We ran EAM calculations in LAMMPS for 9 films with (311) faces. The table shows the resulting mean nearest-neighbour distance and surface energy.

| crystal | crystal structure | film | mean nearest-neighbour distance (Å) | surface energy (J/m²) |
|---|---|---|---|---|
| Mg(311) | fcc | 6.8 Å | 3.14 | 0.448 |
| Ag(311) | fcc | 12.2 Å | 2.85 | 0.757 |
| Au(311) | fcc | 12.5 Å | 2.78 | 0.962 |
| Cu(311) | fcc | 7.5 Å | 2.51 | 1.408 |
| CuAu3(311) | Cu3Au type | 7.2 Å | 2.60 | 1.511 |
| Ni(311) | fcc | 9.4 Å | 2.45 | 1.974 |
| FeNi3(311) | Cu3Au type | 4.2 Å | 2.40 | 2.054 |
| Nb(311) | bcc | 5.5 Å | 2.48 | 2.253 |
| Ru(311) | fcc | 6.9 Å | 2.67 | 2.948 |

The surface energy and the mean nearest-neighbour distance mostly run against each other: a higher surface energy usually means a smaller mean nearest-neighbour distance. Ru(311) is an exception. Its surface energy is higher than that of Ni(311) (2.948 J/m² against 1.974 J/m²), but its mean nearest-neighbour distance is larger (2.67 Å against 2.45 Å). The mean nearest-neighbour distance is largest for Mg(311), with 3.14 Å, and smallest for FeNi3(311), with 2.40 Å.